Calculated maximum atomic spin moments of 9 crystals that contain caesium (HSE06, VASP). The structures used here were relaxed with PBEsol in advance. Mean atomic masses follow from the formulas, not from the calculations.

```json
[
  {"crystal": "Cs2CrF6", "structure": "Fm-3m", "mean atomic mass (u)": 47.98, "max. spin moment of an atom (μB)": 1.99},
  {"crystal": "CsCoCuS2", "structure": "I-4m2", "mean atomic mass (u)": 63.90, "max. spin moment of an atom (μB)": 2.47},
  {"crystal": "Cs2TiInH6", "structure": "Fm-3m", "mean atomic mass (u)": 43.46, "max. spin moment of an atom (μB)": 0.87},
  {"crystal": "Cs2NaNiF6", "structure": "Fm-3m", "mean atomic mass (u)": 46.15, "max. spin moment of an atom (μB)": 1.01},
  {"crystal": "Cs2CoS2", "structure": "Ibam", "mean atomic mass (u)": 77.77, "max. spin moment of an atom (μB)": 2.49},
  {"crystal": "Cs2DyCuCl6", "structure": "Fm-3m", "mean atomic mass (u)": 70.46, "max. spin moment of an atom (μB)": 4.91},
  {"crystal": "Cs2CoAgF6", "structure": "Fm-3m", "mean atomic mass (u)": 54.66, "max. spin moment of an atom (μB)": 3.25},
  {"crystal": "CsVCl3", "structure": "P6_3/mmc", "mean atomic mass (u)": 58.04, "max. spin moment of an atom (μB)": 1.80},
  {"crystal": "Cs2MnF6", "structure": "Fm-3m", "mean atomic mass (u)": 48.31, "max. spin moment of an atom (μB)": 2.89}
]
```

Mean atomic mass and maximum atomic spin moment tend to rise together. CsCoCuS2 is an exception: its mean atomic mass is higher than that of Cs2CoAgF6 (63.90 u against 54.66 u), yet its maximum atomic spin moment is smaller (2.47 μB against 3.25 μB). The maximum atomic spin moment ranges from 0.87 μB for Cs2TiInH6 to 4.91 μB for Cs2DyCuCl6.